For this entry we calculated the density, formation energy and volume per atom of 17 crystals that contain tin, using PBE as implemented in VASP. The mean atomic mass column is taken from the formula, not from any of the runs.

| crystal | structure | density (g/cm³) | formation energy (eV/atom) | volume per atom (Å³) | mean atomic mass (u) |
|---|---|---|---|---|---|
| Si8Ge6SnPb5 | Pm | 5.511 | 0.2852 | 27.35 | 90.8 |
| ZrHfSnSe6 | P3m1 | 6.227 | -0.7450 | 25.55 | 95.8 |
| Zn2Hg2SnS5 | Imm2 | 5.407 | -0.3846 | 24.91 | 81.1 |
| Si2Ge3Sn | Cc | 4.491 | 0.0493 | 24.20 | 65.5 |
| LaAu2Sn | Heusler | 11.290 | -0.7279 | 23.96 | 162.9 |
| Si3Sn4C | Pm | 5.269 | 0.2721 | 22.50 | 71.4 |
| Ag2SnPbS4 | C2/m | 6.488 | -0.2461 | 21.43 | 83.7 |
| Si6Ge3Sn2C | Cm | 4.150 | 0.2643 | 21.20 | 53.0 |
| Cu2AuPdSn4 | Pmm2 | 8.989 | -0.1684 | 20.91 | 113.2 |
| Si6Ge4SnC | Cm | 3.999 | 0.2122 | 20.41 | 49.1 |
| Ge2SnC | P-6m2 | 5.702 | 0.4838 | 20.09 | 69.0 |
| MgSnN2 | Ima2 | 4.088 | 0.0326 | 17.37 | 42.8 |
| SnC6 | P6/mmm | 2.627 | 0.1461 | 17.23 | 27.3 |
| Zn3Sn2O5 | R3m | 5.720 | -1.1691 | 14.91 | 51.4 |
| Sr4Zr2SnPbO12 | P4/m | 6.073 | -2.6351 | 14.37 | 52.5 |
| ZnCu2SnO4 | P-3m1 | 5.675 | -0.8392 | 13.72 | 46.9 |
| AlCuSn2O6 | R3 | 6.207 | -1.6327 | 11.34 | 42.4 |

Where the volume per atom is larger, the mean atomic mass is usually higher too. Take Si2Ge3Sn (volume per atom 24.20 Å³, mean atomic mass 65.5 u) and Cu2AuPdSn4 (volume per atom 20.91 Å³, mean atomic mass 113.2 u). The first has the larger volume per atom, but its mean atomic mass is lower, which goes against the trend. Averaged over the 4 crystals that contain oxygen, the volume per atom is 13.59 Å³, compared with 22.09 Å³ for the remaining ones. Although Si6Ge3Sn2C and Cu2AuPdSn4 are close in volume per atom (21.20 Å³ and 20.91 Å³), they are well apart in mean atomic mass (53.0 u and 113.2 u). PBE usually gives volumes slightly larger than measured, and so densities slightly too low. Calculations of this kind do not tell us whether all of these crystals can be made, and some of them exist only on paper.